Calculated lattice parameter a, density and density of states near the Fermi level of crystals with the hcp structure

For 6 crystals with the hcp structure, the lattice parameter a, density and density of states near the Fermi level were calculated with LDA in GPAW. The values are collected in the following table.

```
crystal,a (Å),density (g/cm³),DOS within 0.2 eV of the Fermi level (states/eV per atom)
Li,3.001,0.6,0.49
Cu,2.487,9.6,0.31
Zn,2.572,8.1,0.17
Lu,3.384,11.1,1.58
In,3.259,7.8,0.46
Pb,3.397,11.9,0.53
```

With 1.58 states/eV per atom, the density of states near the Fermi level of Lu is the highest in the table. That of Zn, 0.17 states/eV per atom, is the lowest. Crystals with a higher density of states near the Fermi level tend to have a larger lattice parameter a as well. The trend does not hold for Li and In. Although the density of states near the Fermi level of Li is higher, at 0.49 states/eV per atom compared with 0.46 states/eV per atom, its lattice parameter a is smaller: 3.001 Å against 3.259 Å.